**Comparison of crystals of space group P-43m by entropy at 298 K, Debye temperature and longitudinal speed of sound**

We calculate entropy at 298 K, Debye temperature and longitudinal speed of sound for 14 crystals of space group P-43m with PET-OMAD-S, using UPET, and list them below.

\begin{tabular}{lrrr}
\hline
crystal & entropy at 298 K (J/(K·mol of atoms)) & elastic Debye temperature (K) & longitudinal speed of sound (km/s) \\
\hline
Cu4IBr3 & 45 & 178 & 3.5 \\
SiSn7 & 43 & 188 & 3.5 \\
MgZn3Te4 & 40 & 211 & 3.7 \\
Zn4Te3Se & 40 & 229 & 3.8 \\
Cd4TeS3 & 39 & 195 & 3.8 \\
YSc3Ni4Bi4 & 35 & 306 & 4.4 \\
Mg4Ni3AgSb4 & 33 & 314 & 4.6 \\
Ga3BAs4 & 30 & 342 & 4.9 \\
ZnBe3Te4 & 30 & 299 & 4.4 \\
AlGa3P4 & 26 & 421 & 6.1 \\
Ga3BP4 & 23 & 460 & 6.4 \\
Al3GaP4 & 23 & 477 & 7.1 \\
Si7Ge & 22 & 514 & 7.4 \\
B4Sb3P & 19 & 467 & 6.1 \\
\hline
\end{tabular}

Of all entries, Cu4IBr3 has the highest entropy at 298 K, 45 J/(K·mol of atoms), and B4Sb3P the lowest, 19 J/(K·mol of atoms). Sorting by entropy at 298 K roughly reverses the order by Debye temperature: the higher the entropy at 298 K, the lower the Debye temperature, on the whole. Exceptions exist, among them Zn4Te3Se and Cd4TeS3. The entropy at 298 K of Zn4Te3Se is higher (40 J/(K·mol of atoms) versus 39 J/(K·mol of atoms)), while its Debye temperature is higher (229 K versus 195 K). The mean entropy at 298 K is 23 J/(K·mol of atoms) for the 4 crystals that contain phosphorus and 36 J/(K·mol of atoms) for all others.